**Computed distance to the site's neighbours and substitution energy of selected titanium-doped crystals**

We report calculated distance to the site's neighbours and substitution energy for 9 titanium-doped crystals. Calculations used rVV10 in the unnamed plane-wave code.

| crystal | crystal structure | defect | mean distance to neighbours (Å) | substitution energy (eV) |
|---|---|---|---|---|
| Hf2TaSnS8 | P3m1 | Ti-doped, cell of 48 atoms | 2.481 | 0.844 |
| ZrSnS4 | P-3m1 | Ti-doped, cell of 24 atoms | 2.492 | 1.040 |
| ScVBr6 | P-31m | Ti-doped, cell of 48 atoms | 2.558 | 1.476 |
| NbS3 | P-1 | Ti-doped, cell of 32 atoms | 2.567 | −0.689 |
| Zr2HfTe2Se2S2 | C2 | Ti-doped, cell of 27 atoms | 2.651 | 0.824 |
| GeBiSb3Se7 | P3m1 | Ti-doped, cell of 48 atoms | 2.695 | −1.541 |
| InBi3Se6 | Cm | Ti-doped, cell of 30 atoms | 2.696 | −1.210 |
| Sb2TeSe2 | R3m | Ti-doped, cell of 35 atoms | 2.776 | −1.243 |
| GeBi2Te4 | R-3m | Ti-doped, cell of 28 atoms | 2.917 | −0.443 |

In most cases the substitution energy is lower where the distance to the site's neighbours is larger. Compared with Ti-doped GeBiSb3Se7, Ti-doped GeBi2Te4 has a larger distance to the site's neighbours (2.917 Å against 2.695 Å), while its substitution energy is higher (−0.443 eV against −1.541 eV). A further deviation occurs for Ti-doped ScVBr6 and Ti-doped Hf2TaSnS8. With distance to the site's neighbours values of 2.558 Å and 2.481 Å, Ti-doped ScVBr6 has the larger distance to the site's neighbours, yet its substitution energy (1.476 eV) is higher than that of Ti-doped Hf2TaSnS8 (0.844 eV).